## Computed degree of spin polarisation near the Fermi level, density of states near the Fermi level and net spin moment per atom for a set of crystals that contain bismuth

Values of degree of spin polarisation near the Fermi level, density of states near the Fermi level and net spin moment per atom are given for 13 crystals that contain bismuth. They were obtained from PBEsol calculations run in VASP 6.6.1. Mean atomic masses are derived from the formulas, not from the calculations.

```
crystal       structure  degree of spin polarisation (%)  mean atomic mass (u)  DOS within 0.2 eV of the Fermi level (states/eV per atom)  net moment per atom (μB)
ErNiBi     half-Heusler                            82.01                144.98                                                       1.79                       0.9
Co3Cu3Bi2          Amm2                            63.08                 98.17                                                       1.09                       0.5
MnCrBiP            P3m1                             3.32                 86.72                                                       0.74                       1.2
FeBiS3              R3m                            55.03                 72.20                                                       0.72                       0.5
MnGaFeBi         Pmn2_1                            18.79                 97.37                                                       0.70                       1.2
KRu2BiO6           Imm2                            17.49                 54.62                                                       0.60                       0.3
MnSnBiN            P3m1                             2.38                 99.16                                                       0.54                       1.0
GaFe2BiO6            R3                            99.46                 48.64                                                       0.50                       0.6
VBiO3              P4mm                            83.23                 61.58                                                       0.45                       0.4
ScRuBi2O6            R3                            90.89                 66.00                                                       0.42                       0.1
RbV2BiO6          I-42m                             1.96                 49.23                                                       0.40                       0.1
Sr2RuBiO6        P4/mmm                            56.42                 58.13                                                       0.34                       0.2
TiAl2BiO6           R32                            99.70                 40.68                                                       0.32                       0.1
```

The density of states near the Fermi level is highest for ErNiBi and lowest for TiAl2BiO6, at 1.79 states/eV per atom and 0.32 states/eV per atom respectively. A higher density of states near the Fermi level mostly goes with a higher mean atomic mass in these crystals. An exception is MnCrBiP: its density of states near the Fermi level is higher than that of MnSnBiN (0.74 states/eV per atom against 0.54 states/eV per atom), yet its mean atomic mass is lower (86.72 u against 99.16 u).